### Density of states near the Fermi level and Fermi velocity of crystals of two elements

For 11 crystals of two elements, density of states near the Fermi level and Fermi velocity were calculated with optB88-vdW using SIESTA. The results are given below. The geometries are those obtained from an earlier relaxation with PBE. The mean atomic mass follows from the chemical formula and is therefore not an output of the calculations.

```
crystal   structure  DOS within 0.2 eV of the Fermi level (states/eV per atom)  mean Fermi velocity (×10⁵ m/s)  mean atomic mass (u)
MnB2         P6/mmm                                                        0.3                            4.69                  25.5
Ni3Pt          P2/m                                                        1.4                            2.69                  92.8
WMo            Cmmm                                                        0.6                            7.66                 139.9
MnRu           Cmmm                                                        1.4                            3.36                  78.0
Fe3Pt          P2/m                                                        0.7                            3.59                  90.7
FePt3    Cu3Au type                                                        1.1                            3.08                 160.3
TaMo         P4/nmm                                                        0.6                            7.23                 138.4
FeRu           Cmmm                                                        1.3                            3.65                  78.5
CoRu           Cmmm                                                        1.7                            3.26                  80.0
TaW          P4/nmm                                                        0.6                            7.14                 182.4
SiC       rock salt                                                        0.2                            5.00                  20.0
```

The largest value of Fermi velocity is found for WMo, the smallest for Ni3Pt. The two values are 7.66 ×10⁵ m/s and 2.69 ×10⁵ m/s. In general, where the density of states near the Fermi level is higher, the Fermi velocity is lower. WMo and SiC deviate from this tendency. WMo has the higher density of states near the Fermi level of the two (0.6 states/eV per atom against 0.2 states/eV per atom), yet its Fermi velocity is higher than that of SiC (7.66 ×10⁵ m/s against 5.00 ×10⁵ m/s). Of the crystals in the table, 3 contain platinum. Their mean Fermi velocity is 3.12 ×10⁵ m/s, compared with 5.25 ×10⁵ m/s for the others.